Volume per atom and density for a set of crystals of two elements

Calculations with r2SCAN in VASP were carried out for 10 crystals of two elements, and the resulting volume per atom and density are collected in the table.

| crystal | volume per atom (Å³) | density (g/cm³) |
|---|---|---|
| BiSb (CsCl type) | 29.264 | 9.384 |
| PrMg2 (I4_1/amd) | 28.487 | 3.682 |
| Ga8Pb3 (Immm) | 22.443 | 7.933 |
| WP (zinc blende) | 19.604 | 9.098 |
| AgW (CsCl type) | 16.347 | 14.816 |
| SiO2 (P2_1) | 14.952 | 2.224 |
| Al2Co (P4/mmm) | 14.582 | 4.285 |
| TaCo3 (Cu3Au type) | 11.687 | 12.707 |
| ReB (I4_1/amd) | 10.127 | 16.152 |
| LiO (P-6m2) | 8.116 | 2.347 |

In terms of density, ReB comes out on top with 16.152 g/cm³, and SiO2 at the bottom with 2.224 g/cm³. No clear relation between volume per atom and density is seen in this table. In g/cm³, the density is 1.6605 times the mean atomic mass in u divided by the volume per atom in Å³.